### Calculated mean nearest-neighbour distance, Poisson's ratio and density of crystals of space group Cm

The table below gives the mean nearest-neighbour distance, Poisson's ratio and density of 11 crystals of space group Cm, all calculated with Stillinger-Weber in LAMMPS.

| crystal | mean nearest-neighbour distance (Å) | Poisson's ratio | density (g/cm³) |
|---|---|---|---|
| Hg4Te3Se | 2.717 | 0.35 | 8.137 |
| ZnHg3Te4 | 2.720 | 0.34 | 7.570 |
| Zn2HgSeS2 | 2.406 | 0.33 | 5.806 |
| ZnCd2Hg3Te3Se3 | 2.635 | 0.32 | 7.011 |
| Cd2Hg2Te3Se | 2.712 | 0.32 | 6.993 |
| Zn2Cd3HgTe6 | 2.708 | 0.32 | 6.210 |
| Zn6Se5S | 2.420 | 0.31 | 5.083 |
| Zn3Cd5Te8 | 2.705 | 0.31 | 5.812 |
| ZnCd4HgTe3Se3 | 2.636 | 0.30 | 6.195 |
| Cd3HgTe2SeS | 2.629 | 0.30 | 6.270 |
| Zn3Cd2SeS4 | 2.403 | 0.29 | 4.662 |

The Poisson's ratio is highest for Hg4Te3Se, at 0.35, and lowest for Zn3Cd2SeS4, at 0.29. If you compare two crystals, the one with the higher density usually has the higher Poisson's ratio as well. Cd3HgTe2SeS has a higher density than Zn2HgSeS2 (6.270 g/cm³ against 5.806 g/cm³), but its Poisson's ratio, 0.30, is lower than that of Zn2HgSeS2, 0.33. ZnCd4HgTe3Se3 is another exception: its density is higher than that of Zn6Se5S (6.195 g/cm³ against 5.083 g/cm³), yet its Poisson's ratio is lower (0.30 against 0.31). The mean Poisson's ratio is 0.31 for the 7 crystals that contain cadmium and 0.33 for all the others.